Table of mean nearest-neighbour distance and formation energy for crystals of four elements

For 10 crystals of four elements, the table gives the mean nearest-neighbour distance and formation energy as calculated with SevenNet-l3i5 in SevenNet. One column is not a calculated result: the mean atomic mass, which is fixed by the formula.

```
crystal,structure,mean nearest-neighbour distance (Å),mean atomic mass (u),formation energy (eV/atom)
Sc3InSi4O14,C2,1.726,26.64,-2.9302
TmNi2B2C,I4/mmm,1.851,53.32,-0.5554
Zn2SiSnO6,R3,1.892,37.35,-1.7823
Sc4PClO4,C2/m,2.157,31.02,-2.8580
BaMgSeO,Pm,2.298,64.15,-1.9877
CoPtRuSi6,Imm2,2.337,58.18,-0.4694
NiPdPt2Ge4,P2_1,2.470,105.72,-0.4430
FeCo3Pt3Mo,Pmm2,2.559,114.23,-0.1464
NbCoNiIr,Pmmm,2.622,100.69,-0.3098
CuPdPtSn,F-43m,2.749,120.94,-0.3806
```

On the whole, the formation energy is higher where the mean atomic mass is higher. BaMgSeO goes against this tendency. Its mean atomic mass is higher than that of TmNi2B2C (64.15 u against 53.32 u), yet its formation energy, −1.9877 eV/atom, is lower than the −0.5554 eV/atom of TmNi2B2C.